For each of 18 films with (100) faces, the table gives density of states near the Fermi level and work function. Values are results of LDA calculations carried out with GPAW. The crystal structures had been relaxed with r2SCAN before these calculations.

```
crystal          crystal structure    film  DOS within 0.2 eV of the Fermi level (states/eV per atom)  work function (eV)
TlAuSe2(100)                 I-4m2   3.7 Å                                                      1.141                5.67
Ti2Ag2SiGe(100)             Pmn2_1   7.6 Å                                                      0.956                4.51
Sc5GeTe4(100)                 I4/m   4.6 Å                                                      0.892                3.80
W6Mo(100)                     C2/m   9.0 Å                                                      0.750                4.50
NiAs2(100)                    Pnnm   4.7 Å                                                      0.670                5.05
HfNiGe2(100)                Pmn2_1   7.8 Å                                                      0.580                4.47
GaNiIrBi(100)               Pmn2_1   7.8 Å                                                      0.557                4.55
HfSi(100)                     Pnma  13.6 Å                                                      0.508                3.14
NiGe(100)                     Pnma  10.6 Å                                                      0.462                4.87
TaSiAs(100)                 P4/nmm  10.4 Å                                                      0.461                4.71
GaSb(100)                    I-4m2   8.2 Å                                                      0.436                4.64
BaAg2Ge2(100)               I4/mmm   9.1 Å                                                      0.431                3.92
Pt2SiGe(100)                Pmn2_1   7.3 Å                                                      0.430                5.02
Si4SnC(100)                   Imm2   5.4 Å                                                      0.380                5.01
Cd(100)                     I4/mmm  13.4 Å                                                      0.339                4.23
Ag5Au4(100)                 I4/mmm   8.6 Å                                                      0.301                4.79
MgAlB4(100)                   Immm   9.1 Å                                                      0.188                4.85
NaZnSb(100)                 P4/nmm  11.0 Å                                                      0.086                3.84
```

No clear dependence of the density of states near the Fermi level on the work function can be read from the table.